# Crystals of three elements: band gaps

Calculations with r2SCAN+D3(BJ)-ATM, carried out in the unnamed plane-wave code, provide the band gaps of the 12 crystals of three elements listed in the table below. The crystal structures used in these calculations had previously been relaxed with PBEsol. Unlike the other columns, the mean atomic mass is not calculated but is determined by the formula alone.

\begin{tabular}{lrr}
\hline
crystal & band gap (eV) & mean atomic mass (u) \\
\hline
Sc2AlN3 (P2\_1/m) & 0.8 & 26.49 \\
Mg5CdO6 (Cm) & 2.7 & 27.49 \\
Mg5SnO6 (Cm) & 2.2 & 28.02 \\
Sc3InN4 (R-3m) & 1.0 & 38.21 \\
Sc2InN3 (P2\_1/m) & 1.6 & 41.13 \\
GaMo4S8 (F-43m) & 0.0 & 54.62 \\
BaTiS3 (P6\_3/mmc) & 0.0 & 56.28 \\
RuWO4 (P-42\_1m) & 0.2 & 58.15 \\
ZrTa2C3 (P2\_1/m) & 0.0 & 81.53 \\
Ag2AuCl3 (P-3m1) & 0.5 & 86.51 \\
Ti5Ir6Mo (Pm) & 0.0 & 124.05 \\
HfPtSi (Pnma) & 0.0 & 133.89 \\
\hline
\end{tabular}

Separating the 3 crystals that contain oxygen from the remainder gives mean values of the band gap of 1.7 eV and 0.4 eV, respectively. Crystals with a higher mean atomic mass tend to have a smaller band gap, although the relation is not strict. Compared with GaMo4S8, Ag2AuCl3 has the higher mean atomic mass (86.51 u against 54.62 u) and nevertheless the larger band gap (0.5 eV against 0.0 eV), contrary to the tendency.